# Crystals of the Cu3Au type: calculated density of states near the Fermi level and mean nearest-neighbour distance

The table below lists the density of states near the Fermi level and mean nearest-neighbour distance of 19 crystals of the Cu3Au type, calculated with r2SCAN in the unnamed code.

```
crystal  DOS within 0.2 eV of the Fermi level (states/eV per atom)  mean nearest-neighbour distance (Å)
MnBe3                                                         0.32                                2.303
HfRh3                                                         0.79                                2.769
MnPd3                                                         0.76                                2.759
Zr3Al                                                         0.71                                3.094
Th3Na                                                         1.42                                3.560
MnFe3                                                         0.63                                2.625
TiNi3                                                         0.36                                2.526
Zn3Au                                                         0.24                                2.757
TiIr3                                                         0.66                                2.723
RhRu3                                                         0.92                                2.677
Cd3Cu                                                         0.30                                2.959
ThSn3                                                         0.70                                3.354
TmMg3                                                         2.60                                3.317
CuMo3                                                         0.52                                2.740
Zr3Ag                                                         1.33                                3.110
Cu3Pt                                                         0.42                                2.605
Th3Y                                                          1.38                                3.576
Nd3Tl                                                         2.02                                3.518
TaIr3                                                         0.32                                2.756
```

Of all the crystals in the table, Th3Y has the largest mean nearest-neighbour distance (3.576 Å) and MnBe3 has the smallest mean nearest-neighbour distance (2.303 Å). Where the mean nearest-neighbour distance is larger, the density of states near the Fermi level is usually higher too. The trend has exceptions. Cd3Cu has a larger mean nearest-neighbour distance than RhRu3 (2.959 Å against 2.677 Å), yet its density of states near the Fermi level, 0.30 states/eV per atom, is lower than that of RhRu3, 0.92 states/eV per atom. Compare ThSn3 (mean nearest-neighbour distance 3.354 Å, density of states near the Fermi level 0.70 states/eV per atom) with TmMg3 (mean nearest-neighbour distance 3.317 Å, density of states near the Fermi level 2.60 states/eV per atom). The mean nearest-neighbour distance nearly agrees, while the density of states near the Fermi level does not.